Calculations with VASP at the PBEsol level supply the bulk modulus and longitudinal speed of sound of the 19 crystals of space group Pm assembled in the table.

```
crystal,bulk modulus (GPa),longitudinal speed of sound (km/s)
Al2Ga2PN3,152,7.8
Al2In2Sb3As,49,4.0
Al3GaAs2P2,78,6.3
Al4AsP3,83,7.2
YAl2GaN4,164,7.4
ZnCd2HgSe3S,56,3.6
Na2Sb2Te3Se,33,3.3
GaIn3SbP3,61,4.5
MgBe3O4,182,10.1
AlIn3S4,32,3.6
MgZnCd2Se4,53,3.9
Ag6AsPSe8,45,3.1
In4SeS3,33,3.3
Mg2ZnCdO4,121,6.0
Al4SbAs2P,69,5.8
Mg3CdO4,116,6.4
In4TeS3,33,3.2
Al3GaSb3As,57,4.7
Al3BAs2P2,89,6.9
```

On the whole, the bulk modulus and the longitudinal speed of sound rise together: where the bulk modulus is higher, the longitudinal speed of sound is usually higher too. One pair that goes against it is Ag6AsPSe8 and AlIn3S4. Although Ag6AsPSe8 has the higher bulk modulus, 45 GPa compared with 32 GPa, its longitudinal speed of sound of 3.1 km/s is lower than the 3.6 km/s of AlIn3S4. Averaged over the 3 crystals that contain oxygen, the longitudinal speed of sound is 7.5 km/s, while the other crystals average 4.9 km/s. The longitudinal speed of sound spans the range from 3.1 km/s for Ag6AsPSe8 to 10.1 km/s for MgBe3O4. Calculations of this kind do not show whether all of these crystals can be made, and some of them exist only on paper.